## Films that contain oxygen: calculated electron affinity, mean nearest-neighbour distance and surface energy

We calculated the electron affinity, mean nearest-neighbour distance and surface energy of 8 films that contain oxygen with optB88-vdW in SIESTA. The table gives the values.

```
crystal	crystal structure	film	electron affinity (eV)	mean nearest-neighbour distance (Å)	surface energy (J/m²)
CdSnO3(100)	C2/m	5.8 Å	6.093	2.1283	0.81
CuAgO(100)	P4_322	4.4 Å	5.148	1.9393	0.90
Cd2SnO4(010)	Pbam	5.1 Å	5.117	2.1364	1.18
Rh2O3(0001)	R-3c	6.9 Å	4.792	1.9937	1.63
ZnO(10-10)	wurtzite	8.5 Å	4.592	1.9264	1.31
SiO2(100)	P4_2/mnm	10.6 Å	4.421	1.7607	1.61
ZrO2(001)	I4_1/amd	5.3 Å	2.452	2.0887	1.35
HfO2(010)	P2_12_12	5.1 Å	1.778	1.9711	2.58
```

- In this set, the electron affinity was largest for CdSnO3(100), with 6.093 eV, and smallest for HfO2(010), with 1.778 eV.
- Across the table, the electron affinity was generally smaller for crystals whose surface energy was higher.
- The tendency did not hold for Rh2O3(0001) and ZrO2(001). Although the surface energy of Rh2O3(0001) was higher (1.63 J/m², compared with 1.35 J/m²), its electron affinity came out larger (4.792 eV, compared with 2.452 eV).